Calculated values of the minimum direct gap and mean nearest-neighbour distance are presented for 9 crystals that contain indium. The calculations were carried out with GPAW 26.7.0 at the PBEsol level. The mean atomic mass requires no calculation, as it is fixed by the chemical formula.

| crystal | structure | minimum direct gap (eV) | mean atomic mass (u) | mean nearest-neighbour distance (Å) |
|---|---|---|---|---|
| Al2InN3 | Cmc2_1 | 2.24 | 35 | 1.9396 |
| InTlS2 | I4/mcm | 0.58 | 96 | 2.6943 |
| Al2GaIn2As5 | Imm2 | 0.53 | 73 | 2.4925 |
| AlIn2N3 | R3 | 0.62 | 50 | 1.9946 |
| ScInS2 | P6_3/mmc | 1.18 | 56 | 2.6915 |
| ScInN2 | I4_1/amd | 1.81 | 47 | 2.2274 |
| KInP2S7 | C2 | 2.06 | 40 | 2.2059 |
| Y2ScInN4 | P2/m | 0.72 | 49 | 2.3249 |
| InB5As6 | Cm | 0.95 | 52 | 2.1106 |

The minimum direct gap is largest for Al2InN3, at 2.24 eV, and smallest for Al2GaIn2As5, at 0.53 eV. The mean atomic mass and the minimum direct gap broadly move in opposite directions: where the former is higher, the latter is usually smaller. Comparing ScInS2 with AlIn2N3 illustrates a departure from the trend. With a mean atomic mass of 56 u against 50 u, ScInS2 might be expected to follow the pattern, yet its minimum direct gap of 1.18 eV is larger than the 0.62 eV found for AlIn2N3.